**Calculated band gap and surface energy of films with (10-10) faces that contain arsenic**

This table holds 9 films with (10-10) faces that contain arsenic. Each row gives the band gap and surface energy, calculated with PBEsol in GPAW.

```
crystal             crystal structure    film  band gap (eV)  surface energy (J/m²)
K2HgAs(10-10)                P6_3/mmc  13.5 Å           0.00                    0.1
Zn6As3BrCl2(10-10)               P31m  18.5 Å           0.20                    0.2
KSnAs(10-10)                   P6_3mc   3.6 Å           0.62                    0.4
In3Sb2As(10-10)                 P-3m1   7.1 Å           0.00                    0.5
GaAs(10-10)                  wurtzite   6.9 Å           1.07                    0.6
AlAs(10-10)                  wurtzite  10.4 Å           1.48                    0.7
SrAs(10-10)                     P-62m  14.3 Å           0.00                    0.9
Pd2As(10-10)                    P-62m  17.3 Å           0.00                    1.0
Ca3Ag3AsP2(10-10)               P-62m  12.1 Å           0.00                    1.1
```

K2HgAs(10-10) shows the lowest surface energy, 0.1 J/m². Ca3Ag3AsP2(10-10) shows the highest, 1.1 J/m². We find no clear link between the surface energy and the band gap in these crystals.